Calculated work function, density of states near the Fermi level and surface energy for films with (10-10) faces

The table lists work function, density of states near the Fermi level and surface energy for 13 films with (10-10) faces, calculated at the PBE level with GPAW 26.7.0.

```
crystal	crystal structure	film	work function (eV)	DOS within 0.2 eV of the Fermi level (states/eV per atom)	surface energy (J/m²)
Sc2Pb(10-10)	P6_3/mmc	8.9 Å	3.559	1.642	1.0
CoRh(10-10)	R-3m	3.8 Å	4.707	1.615	2.2
FeTe(10-10)	NiAs type	14.3 Å	4.641	1.071	0.6
NiPdBi2(10-10)	P-3m1	7.4 Å	4.293	0.863	0.7
BaCu(10-10)	P6_3/mmc	7.7 Å	2.688	0.819	0.6
TiCuSn(10-10)	P6_3mc	15.3 Å	4.503	0.707	1.3
Nb2C(10-10)	CdI2 type	10.8 Å	3.256	0.701	3.1
MoGe(10-10)	P6/mmm	15.6 Å	4.223	0.648	1.7
CoGe2(10-10)	CdI2 type	13.1 Å	4.303	0.610	0.6
NbVC2(10-10)	R-3m	4.4 Å	4.389	0.534	3.3
Mg5Ge(10-10)	R32	9.4 Å	3.532	0.406	0.5
Hf2TiN3(10-10)	P-3m1	10.9 Å	3.963	0.378	2.5
RbC8(10-10)	P6/mmm	4.3 Å	4.243	0.198	1.9
```

Knowing the density of states near the Fermi level of a crystal here says little about its work function. TiCuSn(10-10) and Nb2C(10-10) have nearly the same density of states near the Fermi level (0.707 states/eV per atom and 0.701 states/eV per atom) but clearly different work functions (4.503 eV and 3.256 eV). Among these crystals, the highest density of states near the Fermi level belongs to Sc2Pb(10-10) and the lowest density of states near the Fermi level to RbC8(10-10). The mean density of states near the Fermi level is 0.478 states/eV per atom for the 3 crystals that contain carbon and 0.876 states/eV per atom for all others.